## Computed minimum direct gaps for crystals that contain barium

We calculated the minimum direct gaps of 9 crystals that contain barium with HISS, using the unnamed code, and collected the results in this table. For the structures, we relied on a prior relaxation with r2SCAN. The mean atomic mass is taken from the formula rather than from the calculations.

| crystal | mean atomic mass (u) | minimum direct gap (eV) |
|---|---|---|
| Ba2ZrSnO6 (Fm-3m) | 58.1 | 6.9 |
| Ba2TiSnO6 (P4mm) | 53.7 | 5.5 |
| Ba2HfTiO6 (P4mm) | 59.7 | 4.9 |
| BaNa2SiS4 (I-42m) | 42.5 | 4.4 |
| BaNa2SiSe4 (I-42m) | 65.9 | 3.5 |
| BaYSe2F (P4/mmm) | 80.6 | 3.1 |
| BaNa2SiTe4 (I-42m) | 90.2 | 2.0 |
| BaSrCa2Sb2O (I4mm) | 80.7 | 1.5 |
| BaZn2As2 (I4/mmm) | 83.6 | 1.0 |

The largest minimum direct gap in the table belongs to Ba2ZrSnO6, at 6.9 eV, and the smallest minimum direct gap belongs to BaZn2As2, at 1.0 eV. There is a general tendency here: the minimum direct gap is mostly smaller where the mean atomic mass is higher.

Ba2ZrSnO6 doesn't follow this tendency: its mean atomic mass is higher than that of BaNa2SiS4 (58.1 u against 42.5 u), yet its minimum direct gap is larger (6.9 eV against 4.4 eV). For the 4 crystals that contain oxygen, the mean minimum direct gap comes to 4.7 eV. The remaining crystals average 2.8 eV.